Each of the 10 crystals that contain beryllium in the table has been treated with MACE-MPA-0 in MACE, and the Young's modulus and elastic constant C44 given there are the results of these calculations.

| crystal | structure | Young's modulus (GPa) | C44 (GPa) |
|---|---|---|---|
| Be3HgO4 | I-42m | 179 | 84.7 |
| Be4TeS7 | F-43m | 59 | 26.7 |
| Zn3Be2Se4S | R3m | 80 | 27.5 |
| Mg2ZnBeTe4 | R3m | 47 | 14.3 |
| Be3PbO4 | P-62c | 160 | 42.8 |
| BeHg2Te3 | P3m1 | 40 | 14.2 |
| BeS | wurtzite | 142 | 45.0 |
| BeTeO4 | I-4 | 47 | 28.5 |
| BeO | wurtzite | 303 | 101.1 |
| BeSe | zinc blende | 119 | 58.6 |

- No crystal in the table exceeds BeO in Young's modulus (303 GPa), and none falls below BeHg2Te3 (40 GPa).
- The table shows a general tendency for the elastic constant C44 to rise with the Young's modulus, even if individual crystals depart from it.
- The tendency is not without exceptions. Thus Be3PbO4 has a higher Young's modulus than BeSe (160 GPa against 119 GPa), yet its elastic constant C44 is lower: 42.8 GPa compared with 58.6 GPa.
- A mean Young's modulus of 48 GPa holds for the 4 crystals that contain tellurium, and one of 164 GPa for all other entries.